We calculate the Young's modulus, minimum direct gap, Poisson's ratio and longitudinal speed of sound of 7 crystals of space group I4_1/amd with r2SCAN in VASP, and the following table reports the results.

```
crystal  Young's modulus (GPa)  minimum direct gap (eV)  Poisson's ratio  longitudinal speed of sound (km/s)
ThSiO4                  164.28                    5.691           0.3469                                 6.3
ZrSiO4                  278.21                    5.460           0.2961                                 8.9
ThGeO4                  149.33                    4.844           0.3528                                 5.9
TiO2                    171.02                    2.822           0.3555                                 8.5
SnO2                    150.75                    2.710           0.3475                                 6.3
ZrSiS4                  112.57                    2.022           0.2856                                 6.7
ZrSiSe4                  88.90                    1.315           0.2923                                 4.9
```

The table shows a general tendency for the longitudinal speed of sound to rise as the Young's modulus rises. ThSiO4 and ZrSiS4 depart from the trend. With a Young's modulus of 164.28 GPa, ThSiO4 exceeds ZrSiS4 (112.57 GPa), yet the longitudinal speed of sound of ThSiO4, 6.3 km/s, is lower than that of ZrSiS4, 6.7 km/s. ZrSiO4 shows the highest longitudinal speed of sound in the table (8.9 km/s), while ZrSiSe4 shows the lowest (4.9 km/s).